# Crystals that contain chromium: computed mean nearest-neighbour distance, net spin moment per atom, density and band gap

Here are 6 crystals that contain chromium. For each one we give the mean nearest-neighbour distance, net spin moment per atom, density and band gap, calculated with PBE+D3(BJ) in the unnamed code.

| crystal | mean nearest-neighbour distance (Å) | net moment per atom (μB) | density (g/cm³) | band gap (eV) |
|---|---|---|---|---|
| CrF2 (P2_1/c) | 1.98 | 1.3 | 3.761 | 0.812 |
| Cr2MoS6 (C2/m) | 2.27 | 0.3 | 4.483 | 0.000 |
| TiCrI6 (R3) | 2.74 | 0.5 | 5.360 | 0.000 |
| CrI3 (P3_112) | 2.71 | 0.8 | 5.457 | 1.076 |
| Cr2S3O3 (Cmm2) | 1.83 | 0.5 | 2.081 | 0.000 |
| CrBr2 (C2/m) | 2.53 | 1.3 | 4.486 | 0.206 |

Compare the net spin moment per atom with the band gap. On the whole, a larger net spin moment per atom comes with a larger band gap. Compare CrBr2 with CrI3. The net spin moment per atom is 1.3 μB for CrBr2 and 0.8 μB for CrI3. By the tendency, you would expect the opposite of what we find: the band gap of CrBr2 is smaller, 0.206 eV against 1.076 eV. Keep in mind that PBE+D3(BJ) usually gives band gaps smaller than those measured.